### On the band gap, ionisation energy and mean nearest-neighbour distance of films with (11-20) faces

Each of the 8 films with (11-20) faces in the table has been treated with vdW-DF-cx in SIESTA, and the band gap, ionisation energy and mean nearest-neighbour distance given there are the results of these calculations.

```
crystal           crystal structure    film  band gap (eV)  ionisation energy (eV)  mean nearest-neighbour distance (Å)
InCuO2(11-20)                   R3m   3.5 Å           0.64                    5.13                                1.965
GaInTe2(11-20)                 R-3m   4.3 Å           0.66                    5.34                                2.903
Al2CuAgO4(11-20)              P-6m2   4.4 Å           1.01                    4.78                                1.851
SrCd2SbP(11-20)                P3m1   4.5 Å           1.18                    4.34                                2.759
InGaZnO4(11-20)                 R3m   8.2 Å           1.35                    6.11                                1.965
LiAgCl2(11-20)                  R3m   8.0 Å           2.99                    6.77                                2.408
KCaCO3F(11-20)                P-6m2   5.2 Å           4.41                    5.64                                1.790
LiCl(11-20)                wurtzite  11.8 Å           5.92                    7.48                                2.374
```

Crystals with a larger band gap tend to have a higher ionisation energy as well. Counter to this trend, the band gap of SrCd2SbP(11-20) (1.18 eV) is larger than that of InCuO2(11-20) (0.64 eV), and yet the ionisation energy of SrCd2SbP(11-20) (4.34 eV) is lower than that of InCuO2(11-20) (5.13 eV). Of the crystals listed, LiCl(11-20) has the largest band gap, at 5.92 eV, and InCuO2(11-20) the smallest, at 0.64 eV. The 3 crystals that contain indium have a mean band gap of 0.88 eV, compared with 3.10 eV for the rest.